Surface energy and mean nearest-neighbour distance of films with (010) faces

The surface energy and mean nearest-neighbour distance in this table came from EAM calculations run in LAMMPS, one for each of the 11 films with (010) faces.

```
crystal        crystal structure    film  surface energy (J/m²)  mean nearest-neighbour distance (Å)
FeCo(010)                   Imma   4.0 Å                    1.8                                2.431
NiCu3(010)                  C2/m   3.8 Å                    2.5                                2.498
Ni2AgAu(010)                C2/m   5.5 Å                    1.3                                2.531
Al2Cu(010)                  Cmmm   5.8 Å                    1.3                                2.606
WMo2(010)                   Fmmm   8.9 Å                    2.3                                2.711
W4Mo(010)                   Fmmm   6.7 Å                    2.5                                2.718
Ta2W2Mo(010)                  Cm   9.0 Å                    2.3                                2.727
TiMo(010)                   Cmmm   4.6 Å                    1.8                                2.735
TaW(010)                    P2/m   6.8 Å                    2.3                                2.751
Ti2TaMo3(010)               Cmmm   6.9 Å                    1.9                                2.754
MgAl2(010)                  Cmmm  18.9 Å                    0.7                                2.876
```

Knowing the mean nearest-neighbour distance of a crystal in this set told us little about its surface energy.